### Summary of surface energy and mean nearest-neighbour distance across films with (010) faces that contain tungsten

Below are 9 films with (010) faces that contain tungsten with their surface energy and mean nearest-neighbour distance. All values were calculated with PET-OMAD-S in UPET 0.3.1.

| crystal | crystal structure | film | surface energy (J/m²) | mean nearest-neighbour distance (Å) |
|---|---|---|---|---|
| WSiGe(010) | Cmmm | 15.9 Å | 1.9 | 2.5928 |
| WMoSi4(010) | Cmmm | 7.8 Å | 2.5 | 2.5421 |
| TiWSi2(010) | P-6m2 | 5.9 Å | 2.2 | 2.4771 |
| W4Mo(010) | Fmmm | 6.7 Å | 3.4 | 2.6735 |
| W3Mo2(010) | Fmmm | 6.7 Å | 3.3 | 2.6676 |
| TaAgW3(010) | Cm | 6.8 Å | 2.6 | 2.6677 |
| TiW2(010) | Cmmm | 13.5 Å | 2.7 | 2.6658 |
| WMo2(010) | Cmmm | 20.0 Å | 3.3 | 2.6831 |
| VWSi4(010) | Cmmm | 11.7 Å | 2.5 | 2.5218 |

There is a general tendency for the surface energy to be higher where the mean nearest-neighbour distance is larger. The trend breaks down for WSiGe(010) and VWSi4(010). Although WSiGe(010) has the larger mean nearest-neighbour distance of the two (2.5928 Å and 2.5218 Å), its surface energy is lower than that of VWSi4(010) (1.9 J/m² and 2.5 J/m²). Averaged over the 4 crystals that contain silicon, the surface energy is 2.3 J/m². For the others it is 3.1 J/m². With a mean nearest-neighbour distance of 2.6735 Å, W4Mo(010) is very close to TiW2(010) at 2.6658 Å. Their surface energy is another matter, at 3.4 J/m² and 2.7 J/m² respectively. The surface energy is highest for W4Mo(010), at 3.4 J/m², and lowest for WSiGe(010), at 1.9 J/m².